### Computed electron affinity, ionisation energy and band gap, films that contain silicon

Below are calculated values of electron affinity, ionisation energy and band gap for 6 films that contain silicon. All calculations used HISS in the unnamed code. Structural relaxation was done separately, with HSE06, prior to these calculations.

```
crystal         crystal structure    film  electron affinity (eV)  ionisation energy (eV)  band gap (eV)
Cd2SiSnP4(100)                I-4   8.6 Å                   3.921                     5.6            1.7
Ag2SiSe3(100)              Cmc2_1  18.0 Å                   3.875                     6.3            2.4
Cu2SiS3(110)               Cmc2_1  16.3 Å                   3.458                     6.4            3.0
CdSiN2(010)                Pna2_1  10.0 Å                   3.317                     6.6            3.3
ZnSiO3(11-20)                 R-3   4.8 Å                   3.075                     8.6            5.6
MgSiO3(110)                  Cmcm  10.3 Å                   1.655                     7.8            6.2
```

The crystal ranked first in electron affinity is last in band gap, and so on through the whole table without exception. Cd2SiSnP4(100) has the largest electron affinity in the table, 3.921 eV, and MgSiO3(110) the smallest, 1.655 eV.